Calculated defect formation energy and density of states near the Fermi level of point defects in crystals that contain titanium

The following table holds calculated values. It gives the defect formation energy and density of states near the Fermi level for 19 point defects in crystals that contain titanium. The calculations used PBE in the unnamed code.

```
crystal      crystal structure                                                                        defect  defect formation energy (eV)  DOS within 0.4 eV of the Fermi level (states/eV per atom)
Ti5SnN6                   C2/m                                    Ti vacancy (site 3 of 3), cell of 23 atoms                           2.3                                                       0.37
Ba3Ti2TaO9               P-3m1                                    Ba vacancy (site 1 of 2), cell of 29 atoms                           3.6                                                       0.00
ZrTiSi4                   F222                    Si vacancy (next to 9 Si, 2 Ti and 3 Zr), cell of 35 atoms                           2.4                                                       0.44
YTiSi                   P4/nmm                                                  Si vacancy, cell of 23 atoms                           3.2                                                       1.06
Hf2Ti4C3N3                  C2                                     C vacancy (site 2 of 3), cell of 35 atoms                           0.8                                                       0.31
HfTiSi2                 P2_1/m                                             Hf interstitial, cell of 33 atoms                           4.7                                                       0.39
TiTaC2                  P4/mmm                           C vacancy (next to 2 Ta and 4 Ti), cell of 31 atoms                           0.7                                                       0.29
TiZn3AgP4                P-43m                                            Ti-on-P antisite, cell of 36 atoms                          -2.5                                                       0.20
Ti3MoN2                   Imm2      Ti interstitial, −3% biaxial strain in the (001) plane, cell of 31 atoms                           3.0                                                       0.56
Ti2HgC2                   P4mm                                            C-on-Hg antisite, cell of 40 atoms                           2.7                                                       0.36
TiTaN2                   P-3m1                                           Ti-on-Ta antisite, cell of 36 atoms                          -1.1                                                       0.55
Ti2SiGe                   C2/m  Si-on-Ge antisite, +2.4% biaxial strain in the (001) plane, cell of 36 atoms                          -0.2                                                       0.61
HfTi7Si8                    Pm                                              H interstitial, cell of 33 atoms                           0.2                                                       0.40
ZrHf6TiC2N6                 Pm                               C-on-N antisite (site 1 of 6), cell of 32 atoms                           1.2                                                       0.30
Ti8C5                     R-3m                                              B interstitial, cell of 27 atoms                          -0.4                                                       0.48
Hf2TiCN2                I4/mmm                                             C-on-N antisite, cell of 30 atoms                           1.4                                                       0.26
TiTaAl4                   Amm2                                    Al vacancy (site 2 of 4), cell of 35 atoms                           1.6                                                       0.45
ZrTiSi2                 Pmn2_1                                                  Ti vacancy, cell of 31 atoms                           3.2                                                       0.45
TiPdGe                   P-62m                          Ge vacancy (next to 3 Pd and 6 Ti), cell of 26 atoms                           2.9                                                       0.71
```

No clear link between the defect formation energy and the density of states near the Fermi level appears in this table. We consider neutral defects only. Each energy assumes that atoms are exchanged with the pure elements.